Calculated values of the band gap and surface energy are reported for 6 films with (0001) faces that contain nitrogen. GPAW 26.7.0 was used throughout, with r2SCAN as the method.

```
crystal        crystal structure    film  band gap (eV)  surface energy (J/m²)
Ti3N2(0001)                 R-3c   9.5 Å            0.0                  3.075
Zr3N2(0001)                 R-3c  10.4 Å            0.0                  2.590
Sn3N4(0001)               P6_3/m   5.2 Å            0.2                  1.879
Sr3CrN3(0001)             P6_3/m   5.2 Å            0.5                  0.701
Ge3N4(0001)               P6_3/m   7.7 Å            1.2                  2.311
Si3N4(0001)               P6_3/m   5.9 Å            2.8                  2.897
```

Within this set, the surface energy and the band gap appear to be unrelated.